Below are 13 crystals that contain barium with their effective electron masses. The values come from PBE calculations run in VASP. Before these calculations, the structures had been relaxed with PBEsol. The mean atomic mass is taken from the formula of each crystal. It is not a result of the calculations.

| crystal | mean atomic mass (u) | electron mass (mₑ) |
|---|---|---|
| Ba3HfSn2O9 (P-3m1) | 64.79 | 0.299 |
| Ba3ZrSn2O9 (P-3m1) | 58.98 | 0.333 |
| Ba3TiSn2O9 (P-3m1) | 56.08 | 0.348 |
| BaCaMg4P4 (P2/m) | 39.85 | 0.374 |
| Ba2SnO4 (Pnma) | 65.34 | 0.401 |
| Ba2TiSnO6 (Amm2) | 53.72 | 0.426 |
| BaGa2Si2O8 (P-3) | 35.46 | 0.459 |
| BaSrHf2O6 (Fm-3m) | 67.79 | 0.469 |
| BaSrZr2O6 (Fm-3m) | 50.34 | 0.488 |
| BaSrZr2O6 (P4/mmm) | 50.34 | 0.490 |
| BaTaSbO6 (P312) | 59.56 | 0.569 |
| Ba2TiPbO6 (Amm2) | 62.57 | 0.573 |
| BaBr2 (Pnma) | 99.05 | 0.670 |

Sorted by mean atomic mass, the crystals show no orderly pattern in their effective electron masses. Taken as a group, the 5 crystals that contain tin have a mean effective electron mass of 0.361 mₑ. The remaining crystals have a mean of 0.511 mₑ. Replacing one element by the next one down its group lowers the effective electron mass each time: Ba3TiSn2O9 0.348 mₑ, Ba3ZrSn2O9 0.333 mₑ, Ba3HfSn2O9 0.299 mₑ.